## Formation energy, density and volume per atom for a set of crystals of three elements

The values in the table below are the formation energy, density and volume per atom of 11 crystals of three elements, calculated with r2SCAN+rVV10 using the unnamed plane-wave code. I included the mean atomic mass, though it comes from the formula alone and not from the calculations.

```
crystal           formation energy (eV/atom)  density (g/cm³)  volume per atom (Å³)  mean atomic mass (u)
Ni4SiGe (P-6m2)                        -0.36              8.5                10.985                    56
SnPbH4 (P4/nmm)                         0.41              6.9                13.185                    55
Al3Ni4Ge (Im-3m)                       -0.53              6.9                11.713                    49
YZn3C2 (P6/mmm)                         0.56              6.7                12.747                    52
GeSb2Te4 (I-4m2)                        0.01              6.3                31.218                   118
Ge2Sb2O5 (P-3m1)                       -0.70              6.0                14.434                    52
CdGeSe2 (P4mm)                         -0.09              6.0                23.884                    86
Ga6As5N (P31m)                         -0.39              5.5                20.163                    67
Zn6SeS5 (C2/m)                         -0.71              5.3                16.451                    53
CaCo2O4 (Pmmn)                         -2.00              5.0                10.555                    32
Al2Ge2O5 (P-3m1)                       -1.87              4.8                10.840                    31
```

The volume per atom follows the mean atomic mass fairly well, in the sense that crystals whose mean atomic mass is higher mostly have a larger volume per atom too. Ni4SiGe and Ge2Sb2O5 go against the trend. With a mean atomic mass of 56 u, Ni4SiGe lies above Ge2Sb2O5 at 52 u, while its volume per atom is smaller, at 10.985 Å³ against 14.434 Å³. The volume per atom ranges from 10.555 Å³ for CaCo2O4 up to 31.218 Å³ for GeSb2Te4.